## Worked example with point defects in crystals that contain copper and their substitution energy and density of states near the Fermi level

Each row of the table below is one of 10 point defects in crystals that contain copper. The columns give the substitution energy and density of states near the Fermi level, which we calculated with PBEsol in Quantum ESPRESSO.

| crystal | crystal structure | defect | substitution energy (eV) | DOS within 0.4 eV of the Fermi level (states/eV per atom) |
|---|---|---|---|---|
| TiAl3Cu | P3m1 | Ag-doped, cell of 30 atoms | 0.559 | 0.573 |
| GaCuSn2O6 | R3 | Hg-doped, cell of 40 atoms | 3.413 | 0.545 |
| AlCuIr | Pmmm | Ni-doped, cell of 24 atoms | 0.366 | 0.461 |
| Cu2NF | P-4m2 | O-doped, cell of 32 atoms | -2.156 | 0.396 |
| Cu3Ge | P-6m2 | In-doped, cell of 36 atoms | 0.528 | 0.336 |
| Al2CuRh | P4/mmm | Hg-doped, cell of 32 atoms | 1.615 | 0.320 |
| Cu3PTe4 | I-42m | Hg-doped, cell of 32 atoms | 0.136 | 0.312 |
| AlCu | R-3m | Cd-doped, cell of 32 atoms | 0.781 | 0.309 |
| Al4CuPt3 | R3 | Si-doped, cell of 32 atoms | 1.035 | 0.250 |
| Al3CuPt | P3m1 | Co-doped, cell of 30 atoms | -0.990 | 0.206 |

We also compared the density of states near the Fermi level with the substitution energy, but in this table the two showed no clear relation. The density of states near the Fermi level was highest for Ag-doped TiAl3Cu at 0.573 states/eV per atom and lowest for Co-doped Al3CuPt at 0.206 states/eV per atom. The defect energies were for neutral defects, with atoms exchanged with the pure elements.